**A table of lattice parameter a and Debye temperature for crystals of space group Pm-3**

We calculated the lattice parameter a and Debye temperature of 13 crystals of space group Pm-3 with MACE-MPA-0 in MACE and list the results below.

| crystal | a (Å) | elastic Debye temperature (K) |
|---|---|---|
| Nb6SiAs | 5.143 | 432 |
| AlGaW6 | 4.991 | 390 |
| CuPtMo6 | 4.981 | 364 |
| Ti6GaPb | 5.179 | 316 |
| Nb6HgSn | 5.328 | 320 |
| Nb6CoCu | 5.094 | 369 |
| Nb6AlIn | 5.271 | 358 |
| Nb6SnPb | 5.352 | 323 |
| Nb6GaPb | 5.284 | 324 |
| Nb6InCd | 5.314 | 313 |
| Mo6SiAs | 4.945 | 382 |
| Hf6GaPb | 5.546 | 224 |
| V6RuGe | 4.730 | 474 |

The lattice parameter a broadly decreases as the Debye temperature increases across the table. One departure from this trend concerns Nb6SiAs and CuPtMo6. Although the Debye temperature of Nb6SiAs is higher (432 K versus 364 K), its lattice parameter a is larger (5.143 Å versus 4.981 Å). The same irregularity appears for Nb6SnPb relative to Ti6GaPb: a higher Debye temperature of 323 K, compared with 316 K, goes with a larger lattice parameter a of 5.352 Å, compared with 5.179 Å. Among these crystals, the Debye temperature is highest for V6RuGe (474 K) and lowest for Hf6GaPb (224 K). Crystals that contain lead, 4 in number, average 297 K in Debye temperature, while the remainder average 378 K.